We ran PBE calculations in VASP on 9 crystals that contain ruthenium, and what you see in the table are the resulting density and volume per atom. You get the mean atomic mass straight from the formula, so it isn't a calculated result.

```
crystal           mean atomic mass (u)  density (g/cm³)  volume per atom (Å³)
PtRu5 (P-6m2)                      117             13.8                14.082
ZrRuP (P-62m)                       74              8.0                15.361
NbRuB (P-62m)                       68              9.2                12.346
Al6NiRu (P-6m2)                     40              4.4                15.047
PdRuSi2 (P2_1/m)                    66              7.7                14.261
CoNi2RuB4 (Pm)                      40              7.9                 8.470
AlRu4Ge3 (Im-3m)                    81              9.8                13.792
BaSrRuSnO6 (I-4)                    54              6.6                13.681
TiNiRuW (F-43m)                     98             11.3                14.320
```

If you sort by mean atomic mass, you'll see that the density mostly goes up along with it, so a higher mean atomic mass tends to come with a higher density. Not every crystal fits, though. BaSrRuSnO6 has a mean atomic mass of 54 u against 40 u for CoNi2RuB4, but its density, at 6.6 g/cm³, is lower than the 7.9 g/cm³ of CoNi2RuB4. The density of BaSrRuSnO6 is lower than that of CoNi2RuB4, even with heavier atoms. That comes down entirely to space: the volume per atom is 13.681 Å³ for BaSrRuSnO6 and 8.470 Å³ for CoNi2RuB4.